**Crystals of four elements: degree of spin polarisation near the Fermi level and maximum atomic spin moment**

Calculations with LDA in GPAW supply the degree of spin polarisation near the Fermi level and maximum atomic spin moment of 9 crystals of four elements, and these values make up the table below. The crystal structures used here had previously been relaxed with PBE+D3(BJ).

| crystal | degree of spin polarisation (%) | max. spin moment of an atom (μB) |
|---|---|---|
| TiReTe2S2 (P-6m2) | 3 | 0.07 |
| ZrReTe2S2 (P-6m2) | 6 | 0.17 |
| VWSe3S (P3m1) | 12 | 0.49 |
| ScVTe2Se2 (P-6m2) | 21 | 0.58 |
| ZrHfVTe6 (P3m1) | 36 | 1.17 |
| ZrVSe2S2 (P3m1) | 51 | 1.01 |
| HfVSe2S2 (P-3m1) | 58 | 1.07 |
| VPt2Te2Se4 (P-3m1) | 70 | 1.50 |
| VRhGe2Te6 (R3) | 81 | 1.82 |

In most cases, the crystals whose maximum atomic spin moment is larger are also those whose degree of spin polarisation near the Fermi level is higher. Consider, as a counterexample, ZrHfVTe6 and ZrVSe2S2. The maximum atomic spin moment is 1.17 μB for ZrHfVTe6 and 1.01 μB for ZrVSe2S2, whereas the degree of spin polarisation near the Fermi level is 36 % and 51 %, so the degree of spin polarisation near the Fermi level of ZrHfVTe6 is lower despite its larger maximum atomic spin moment.